For 11 crystals that contain hydrogen, the band gaps were calculated with TASK in VASP. The results are given below. Geometries come from a prior relaxation with HSE06+D3. No calculation is needed for the mean atomic mass, which is fixed by the formula.

| crystal | mean atomic mass (u) | band gap (eV) |
|---|---|---|
| H6C8S (P2_1) | 8.95 | 3.2 |
| H3C4O (P2_1/c) | 8.38 | 3.5 |
| H7C11N (P2_1/c) | 8.06 | 2.7 |
| H4C9N2O (C2/m) | 9.76 | 2.0 |
| H6C8O (P2_1) | 7.88 | 3.4 |
| H3CF (P2_1/c) | 6.81 | 9.7 |
| PdH12C12N2Cl4 (P-1) | 13.95 | 1.4 |
| H4CN2O (Pnma) | 7.51 | 6.8 |
| Te6H2C7 (P-1) | 56.78 | 0.8 |
| TeH4CN2 (Pnma) | 21.46 | 3.8 |
| H6SeC8 (P2_1) | 12.07 | 3.0 |

Of the crystals in the table, H3CF has the largest band gap, at 9.7 eV, and Te6H2C7 has the smallest band gap, at 0.8 eV. As a rule, the mean atomic mass falls as the band gap rises, although individual crystals deviate. One exception is TeH4CN2 compared with H7C11N. Its band gap of 3.8 eV exceeds the 2.7 eV of H7C11N, while its mean atomic mass of 21.46 u is higher than the 8.06 u of H7C11N.